This table covers elastic constant C33 and bulk modulus for 10 crystals that contain aluminium. The numbers come from calculations. They were run in UPET 0.3.1 with PET-MAD-S 1.6. One column is not computed: the mean atomic mass. It is taken from the formula.

| crystal | mean atomic mass (u) | C33 (GPa) | bulk modulus (GPa) |
|---|---|---|---|
| Nb4Al3 (P6/mmm) | 64.65 | 337 | 149.73 |
| Al3Mo2 (I4/mmm) | 54.57 | 315 | 141.86 |
| TiNbAlC (P6_3mc) | 44.94 | 251 | 154.88 |
| Al4AsP2N (R3m) | 32.35 | 214 | 91.42 |
| Ti4Al3 (P6_3/m) | 38.92 | 191 | 98.43 |
| Al3Ga4InAs8 (P3m1) | 67.13 | 142 | 64.54 |
| Al4In4SbAs3P4 (R3m) | 64.85 | 121 | 63.81 |
| AlIn4Sb3N2 (R3m) | 87.96 | 121 | 59.11 |
| AlInSbAs (P3m1) | 84.62 | 111 | 53.44 |
| AlGaBi2 (P-4m2) | 128.67 | 64 | 43.55 |

The top value of the bulk modulus belongs to TiNbAlC: 154.88 GPa. The bottom value belongs to AlGaBi2: 43.55 GPa. Compare the elastic constant C33 with the bulk modulus. Crystals with a higher elastic constant C33 mostly have a higher bulk modulus too. This is a tendency, not a rule. Nb4Al3 and TiNbAlC break this trend. Nb4Al3 has the higher elastic constant C33 of the two, 337 GPa against 251 GPa. Yet its bulk modulus is lower: 149.73 GPa against 154.88 GPa. The mean bulk modulus is 60.23 GPa for the 4 crystals that contain indium. It is 113.31 GPa for the remaining ones.